Here is a table of 11 crystals of space group P-43m with their effective hole mass, band gap and formation energy, all calculated with revTPSS in VASP.

| crystal | hole mass (mₑ) | band gap (eV) | formation energy (eV/atom) |
|---|---|---|---|
| Cd4Te3Se | 0.172 | 0.752 | -0.40 |
| Zn4Te3Se | 0.211 | 1.277 | -0.41 |
| Be4Te3Se | 0.301 | 2.000 | -0.45 |
| Mg4Te3Se | 0.459 | 2.353 | -1.00 |
| Nb4Co4Si3Ge | 0.574 | 0.925 | -0.62 |
| VCu3S4 | 0.736 | 1.108 | -0.50 |
| NbCu3S4 | 0.803 | 1.686 | -0.49 |
| TaCu3S4 | 0.808 | 1.955 | -0.52 |
| Nb4Fe4SbAs3 | 0.943 | 0.526 | -0.42 |
| Nb4Fe4Sb3As | 1.110 | 0.508 | -0.35 |
| TiSi3Ge4 | 7.180 | 0.358 | 0.26 |

Looking at the formation energy, the range runs from -1.00 eV/atom for Mg4Te3Se up to 0.26 eV/atom for TiSi3Ge4. On the whole, the formation energy goes down as the band gap goes up: where the band gap is larger, the formation energy is usually lower. An example that does not fit is Be4Te3Se against Nb4Co4Si3Ge: 2.000 eV against 0.925 eV in band gap, but -0.45 eV/atom against -0.62 eV/atom in formation energy, so the formation energy of Be4Te3Se is higher. Going down the group in the series VCu3S4 -0.50 eV/atom, NbCu3S4 -0.49 eV/atom, TaCu3S4 -0.52 eV/atom, the formation energy does not change in one direction throughout.